Calculated density and formation energy for crystals of space group Cc

The table below lists the density and formation energy of 13 crystals of space group Cc. All values were calculated with PET-OMat-S in UPET.

```
crystal    density (g/cm³)  formation energy (eV/atom)
Hf3TiN2             11.443                       -1.29
HfSi2N4              6.356                       -1.17
YAlGaN3              4.821                       -1.16
Cs5KZnSe4            3.990                       -1.06
AlGaSe3              4.226                       -0.71
ZrHfSi3              7.108                       -0.57
AlAgTeSe             5.017                       -0.49
GaAgSeS              5.024                       -0.48
GaIn2As3             5.260                       -0.26
In3AsP2              4.849                       -0.23
In2SbAs              5.353                       -0.15
AlGaInSb3            4.973                       -0.13
FeNi2C               7.789                        0.07
```

The density does not follow the formation energy in any clear way across the crystals listed. The density ranges from 3.990 g/cm³ for Cs5KZnSe4 to 11.443 g/cm³ for Hf3TiN2.

Whether all of these crystals can be prepared is not something these calculations can answer. Some are known only from calculations.